Here are 11 films that contain arsenic. Their electron affinity, band gap and ionisation energy were calculated with r2SCAN in VASP. All structures had been relaxed with PBEsol before these runs.

```
crystal	crystal structure	film	electron affinity (eV)	band gap (eV)	ionisation energy (eV)
BaZn2As2(101)	I4/mmm	7.8 Å	3.7	0.981	4.7
GaInAs2(100)	–	12 Å, As at the surface	3.9	1.299	5.2
In2AsP(11-20)	R3m	10.6 Å	4.0	1.199	5.2
AlBAs2(11-20)	R3m	7.4 Å	4.4	0.931	5.3
Cd2AsCl(11-20)	P3m1	8.9 Å	4.3	1.016	5.3
Al5AsP2N2(11-20)	R3m	7.1 Å	3.8	1.668	5.5
InBAsP(11-20)	P3m1	3.7 Å	4.3	1.256	5.6
ZnGeAs2(11-20)	R3m	4.0 Å	4.4	1.197	5.6
MgGeAs2(110)	I-42d	4.2 Å	4.3	1.327	5.6
AlGa3As2P2(11-20)	R3m	3.9 Å	3.7	2.050	5.7
Al3In2AsP4(11-20)	R3m	4.0 Å	3.6	2.317	6.0
```

- The ionisation energy and the band gap tend to move together: higher ionisation energy, larger band gap.
- One exception is ZnGeAs2(11-20). Its ionisation energy is higher than that of GaInAs2(100) (5.6 eV vs 5.2 eV), but its band gap is smaller (1.197 eV vs 1.299 eV).
- Averaged over the 5 crystals that contain phosphorus, the ionisation energy is 5.6 eV, against 5.3 eV for the rest.
- The highest ionisation energy belongs to Al3In2AsP4(11-20) (6.0 eV) and the lowest to BaZn2As2(101) (4.7 eV).